## Computed change in volume per atom and distance to the site's neighbours in point defects in crystals that contain phosphorus

The values in this table were calculated, not taken from elsewhere: change in volume per atom and distance to the site's neighbours for 15 point defects in crystals that contain phosphorus, from GFN1-xTB runs in tblite.

```
crystal      crystal structure                                                                defect  change in volume (%)  mean distance to neighbours (Å)
B6PN5                       Cm                                             S-doped, cell of 36 atoms                  5.62                             1.85
BP                       I-4m2   Ge-doped, +1.5% biaxial strain in the (001) plane, cell of 32 atoms                  2.35                             2.32
In3AsP2                     Cm                                                              8.33% Ru                 −2.35                             2.32
Al3Ga3As4P2               P3m1                                                              16.7% Si                 −0.16                             2.36
GaAlP2                     R3m  As-doped, −2.4% biaxial strain in the (0001) plane, cell of 32 atoms                  0.05                             2.41
GaP                      I-4m2   Zn-doped, +1.2% biaxial strain in the (001) plane, cell of 32 atoms                  0.30                             2.51
GaInP2                     R3m                                            Si-doped, cell of 28 atoms                  0.64                             2.52
AlGaInP3                  P3m1                                            Zn-doped, cell of 24 atoms                  1.22                             2.53
Al4As3P                   Pmm2                                            Sb-doped, cell of 32 atoms                  0.83                             2.58
In4As3P                   Pmm2                      16.7% S, +3.6% biaxial strain in the (001) plane                  0.44                             2.63
Al4GaP5                    R3m                                            In-doped, cell of 30 atoms                  1.36                             2.63
Al2GaAs2P                   Cm                                                              11.1% Te                  2.30                             2.64
In5As2P2N                  R3m                                                                25% Se                  1.61                             2.66
Ga2AsP                     R3m                                            Cd-doped, cell of 28 atoms                  1.44                             2.66
InP                  rock salt                                            Cl-doped, cell of 32 atoms                  1.10                             2.84
```

Of all the crystals in the table, Cl-doped InP came out with the largest distance to the site's neighbours, 2.84 Å, while S-doped B6PN5 came out with the smallest distance to the site's neighbours, 1.85 Å. Plotting the change in volume per atom against the distance to the site's neighbours for these crystals gave no clear pattern.